Calculated lattice parameter c and volume per atom for crystals of space group Pna2_1

Each row is one of 7 crystals of space group Pna2_1. The columns give lattice parameter c and volume per atom. Every value was calculated with PBE, using CP2K.

| crystal | c (Å) | volume per atom (Å³) |
|---|---|---|
| WMoC | 4.73 | 12.5 |
| TiWC | 4.76 | 12.5 |
| MgSiN2 | 5.05 | 11.0 |
| CdP2 | 5.26 | 24.2 |
| GaInN2 | 5.54 | 13.9 |
| CdAs2 | 5.69 | 28.9 |
| CdSb2 | 6.29 | 37.7 |

The largest lattice parameter c belongs to CdSb2, at 6.29 Å. The smallest belongs to WMoC, at 4.73 Å. The trend is positive. A larger lattice parameter c usually comes with a larger volume per atom. MgSiN2 and WMoC form an exception. MgSiN2 has a larger lattice parameter c (5.05 Å against 4.73 Å). Its volume per atom is smaller all the same (11.0 Å³ against 12.5 Å³).